### Minimum direct gaps of crystals that contain selenium

I calculated the minimum direct gaps of 7 crystals that contain selenium with PBE+D3, using CP2K 2026.2, and collect the results in the table below. The crystal structures were relaxed beforehand with PBEsol. Unlike the other columns, the mean atomic mass is not a result of the calculations but is fixed by the formula.

| crystal | structure | minimum direct gap (eV) | mean atomic mass (u) |
|---|---|---|---|
| Sn2SeS3 | Ima2 | 0.77 | 69 |
| Zn2Cd2TeSe3 | Cm | 0.38 | 90 |
| Mg2Zn2CdSe5 | R3m | 1.12 | 69 |
| NaLiAl2Se4 | C222_1 | 2.60 | 50 |
| Ga2Se3 | P6_122 | 1.14 | 75 |
| Zn2Cd4Se3S3 | P3m1 | 0.75 | 76 |
| AlGaSe3 | Cm | 0.92 | 67 |

I find the largest minimum direct gap for NaLiAl2Se4 (2.60 eV) and the smallest minimum direct gap for Zn2Cd2TeSe3 (0.38 eV). The mean atomic mass and the minimum direct gap broadly run against each other in this table. A higher mean atomic mass usually comes with a smaller minimum direct gap. An exception is Ga2Se3: its mean atomic mass of 75 u is higher than that of AlGaSe3 (67 u), but its minimum direct gap is larger, 1.14 eV compared with 0.92 eV. Of the crystals in the table, 3 contain cadmium. Their minimum direct gap averages 0.75 eV, against 1.36 eV for all others.